Calculated lattice parameter b, band gap, lattice parameter a and formation energy of crystals of space group Cmcm that contain oxygen

The following table holds the lattice parameter b, band gap, lattice parameter a and formation energy of 8 crystals of space group Cmcm that contain oxygen. The values come from calculations in the unnamed plane-wave code with PBE+D3(BJ).

| crystal | b (Å) | band gap (eV) | a (Å) | formation energy (eV/atom) |
|---|---|---|---|---|
| LiHO | 10.39 | 3.794 | 2.92 | -1.551 |
| SnPbO3 | 11.09 | 1.865 | 3.23 | -1.469 |
| PbGeO3 | 11.04 | 1.606 | 3.00 | -1.382 |
| SiPbO3 | 11.10 | 0.734 | 2.84 | -1.857 |
| NiO2 | 10.16 | 0.000 | 2.78 | -0.495 |
| AgO2 | 10.31 | 0.000 | 3.07 | 0.393 |
| CuO2 | 9.77 | 0.000 | 2.82 | -0.010 |
| AuO2 | 10.81 | 0.000 | 3.04 | 0.244 |

- Of all entries, AgO2 has the highest formation energy (0.393 eV/atom) and SiPbO3 the lowest formation energy (-1.857 eV/atom).
- As a tendency, the crystals with the larger band gaps have the lower formation energies.
- SnPbO3 and SiPbO3 depart from this tendency. The band gap of SnPbO3 is larger (1.865 eV against 0.734 eV), but its formation energy is higher (-1.469 eV/atom against -1.857 eV/atom).
- Replacing one element by the next one down its group gives the series CuO2 -0.010 eV/atom, AgO2 0.393 eV/atom, AuO2 0.244 eV/atom. The formation energy does not change in one direction along it.
- The mean formation energy is -1.569 eV/atom among the 3 crystals that contain lead and -0.284 eV/atom among the others.